# Crystals that contain lithium: maximum zone-centre phonon frequency without LO shift, volume per atom and minimum optical phonon frequency

For 9 crystals that contain lithium, the table gives maximum zone-centre phonon frequency without LO shift, volume per atom and minimum optical phonon frequency. The values come from SevenNet-l3i5+D3(BJ) calculations that I run in SevenNet. No calculation goes into the mean atomic mass. The formula fixes it.

```
crystal,structure,mean atomic mass (u),"max. phonon at Γ, no LO shift (cm⁻¹)",volume per atom (Å³),min. optical phonon at Γ (cm⁻¹)
Li2ZrN2,P-3m1,26.6,608,9.964,249
Li2SnN2,P-3m1,32.1,557,9.957,263
Li3AgH4,R-3m,16.6,1188,8.555,-298
Li3AgF4,R-3m,25.6,554,9.592,56
Li3AgCl4,R-3m,33.8,404,17.279,51
LiPbBO4,I-4,41.3,875,11.818,158
NaLiTa2Se6,R32,86.6,298,22.961,-100
Li2AlGaGe2,R3m,42.6,348,17.513,75
Li2SbOF5,P3_1,27.4,844,10.948,64
```

Sorting by maximum zone-centre phonon frequency without LO shift does not bring the minimum optical phonon frequency into any clear order in this set. The minimum optical phonon frequency is highest for Li2SnN2, at 263 cm⁻¹, and lowest for Li3AgH4, at -298 cm⁻¹.

The negative values in the table mark imaginary frequencies, and an imaginary frequency shows that the structure isn't stable in this form.